# Table of ionisation energy, band gap, electron affinity and energy above the bulk for sheets that contain vanadium

The ionisation energy, band gap, electron affinity and energy above the bulk given here for 6 sheets that contain vanadium are results of PBE+D3(BJ) calculations carried out with VASP.

```
crystal	form	ionisation energy (eV)	band gap (eV)	electron affinity (eV)	energy above the bulk (J/m²)
TaVO5	single layer	8.6	1.90	6.72	0.42
V2MoSiO10	2 layers	8.3	1.79	6.46	0.52
ZrV2H2O6	single layer	7.8	2.76	5.05	0.25
V2WMoO10	single layer	5.8	0.22	5.54	0.61
VAgP2Se6	2 layers	5.0	0.26	4.79	0.33
VPt2Se6	2 layers	4.9	0.18	4.76	0.51
```

TaVO5 has the largest electron affinity of the table, 6.72 eV, and VPt2Se6 the smallest, 4.76 eV. A tendency is seen for the ionisation energy to be higher in crystals whose electron affinity is larger. V2WMoO10 does not follow this tendency. Compared with ZrV2H2O6, it has the larger electron affinity (5.54 eV against 5.05 eV), but the lower ionisation energy (5.8 eV against 7.8 eV).